### Crystals that contain selenium: density, effective electron mass and band gap

This table holds calculated density, effective electron mass and band gap for 9 crystals that contain selenium. The calculations used PBEsol and were run in VASP 6.6.1.

| crystal | structure | density (g/cm³) | electron mass (mₑ) | band gap (eV) |
|---|---|---|---|---|
| Mg5Zn3Se4S4 | Cm | 3.45 | 0.19 | 1.808 |
| K6TaNbSe8 | R3 | 3.75 | 1.09 | 1.824 |
| Sc3AgAs2Se2 | P-4m2 | 4.22 | 1.34 | 1.006 |
| LiInSe2 | P-4m2 | 4.53 | 0.15 | 1.180 |
| Zn2TeSe | I-42d | 5.59 | 0.09 | 1.151 |
| ZnCd3Se4 | Pc | 5.59 | 0.06 | 0.615 |
| NaNbSe2 | P6_3/mmc | 5.70 | 0.49 | 0.476 |
| CaPb3Se2S2 | R-3m | 6.94 | 0.17 | 0.617 |
| Rb2Pt3Se2S2 | Cmmm | 6.98 | 0.76 | 1.111 |

The band gap and the density tend to move in opposite directions in this table. The tendency does not hold for Rb2Pt3Se2S2 and ZnCd3Se4. Here Rb2Pt3Se2S2 has the larger band gap, 1.111 eV against 0.615 eV, but a higher density, 6.98 g/cm³ against 5.59 g/cm³. Rb2Pt3Se2S2 and Mg5Zn3Se4S4 mark the two ends of the density range. The value is 6.98 g/cm³ for Rb2Pt3Se2S2 and 3.45 g/cm³ for Mg5Zn3Se4S4.